For 14 crystals that contain selenium, the table gives the minimum direct gaps that LDA calculations in GPAW yield. HSE06 provides the relaxed crystal structures that these calculations start from. Unlike the other columns, the mean atomic mass comes from the formula alone, not from the calculations.

| crystal | structure | minimum direct gap (eV) | mean atomic mass (u) |
|---|---|---|---|
| Ba4BiPSe | I4mm | 0.20 | 124 |
| HfPb2Se4 | I4/mmm | 0.27 | 130 |
| CdSe | wurtzite | 0.32 | 96 |
| MgCu2GeSe2S2 | C2 | 0.41 | 56 |
| ZnHgPbSe3 | P3m1 | 0.64 | 118 |
| SrAgBiSe3 | P2_1/m | 0.69 | 107 |
| ZnSnPbSe3 | P3m1 | 1.14 | 105 |
| ZnCdPbSe3 | P3m1 | 1.19 | 104 |
| Cu2GePbSe2S2 | C2 | 1.21 | 79 |
| MgZnPbSe3 | P3m1 | 1.35 | 89 |
| ScCuSe2 | R-3m | 1.40 | 67 |
| SrAlGaSe4 | P4/nbm | 1.92 | 71 |
| MgSe | P4_2/mnm | 2.37 | 52 |
| BeSe | zinc blende | 4.10 | 44 |

Crystals with a higher mean atomic mass mostly have a smaller minimum direct gap. ZnCdPbSe3 runs against this tendency: its mean atomic mass is higher than that of MgCu2GeSe2S2 (104 u against 56 u), yet its minimum direct gap is larger (1.19 eV against 0.41 eV). Of all entries, BeSe has the largest minimum direct gap, at 4.10 eV, and Ba4BiPSe the smallest minimum direct gap, at 0.20 eV.